Calculated formation energy, maximum atomic spin moment and volume per atom across crystals of space group C2/c

The table lists the formation energy, maximum atomic spin moment and volume per atom of 14 crystals of space group C2/c, which we calculate with PBE+U in VASP. The column for mean atomic mass follows directly from each formula and involves no calculation of the crystal.

```
crystal     formation energy (eV/atom)  mean atomic mass (u)  max. spin moment of an atom (μB)  volume per atom (Å³)
NaV2TlO6                        -2.212                    43                               0.0                 16.57
Ba3MgVO6                        -2.927                    53                               1.0                 15.58
KNaCrO3                         -2.059                    27                               2.1                 14.28
Rb2Co3O4                        -1.347                    46                               2.6                 16.04
Ba3CoIrO6                       -2.281                    69                               2.6                 15.67
Sr3CoRuO6                       -2.397                    47                               2.7                 13.85
Ca3CoGe2O8                      -2.600                    32                               2.7                 12.99
Sr3Cr2IrO9                      -2.461                    47                               2.8                 12.66
CoRhF5                          -2.021                    37                               2.8                 13.20
CrAgAuO3                        -1.149                    67                               2.9                 13.32
FeGeO3                          -1.916                    35                               3.8                 11.93
LiMnCdF6                        -2.790                    32                               3.8                 12.83
TaMnGaO5                        -2.639                    48                               4.7                 12.64
VMnF5                           -3.115                    29                               4.7                 13.99
```

The mean maximum atomic spin moment reaches 4.4 μB among the 3 crystals that contain manganese and 2.4 μB among the rest. Crystals with a larger maximum atomic spin moment mostly have a smaller volume per atom. VMnF5 and Sr3Cr2IrO9 run against this tendency: VMnF5 has the larger maximum atomic spin moment of the two (4.7 μB against 2.8 μB), yet its volume per atom, 13.99 Å³, is larger than that of Sr3Cr2IrO9, 12.66 Å³. Some of these crystals exist only on paper, and calculations like these do not reveal whether every one of them can be made.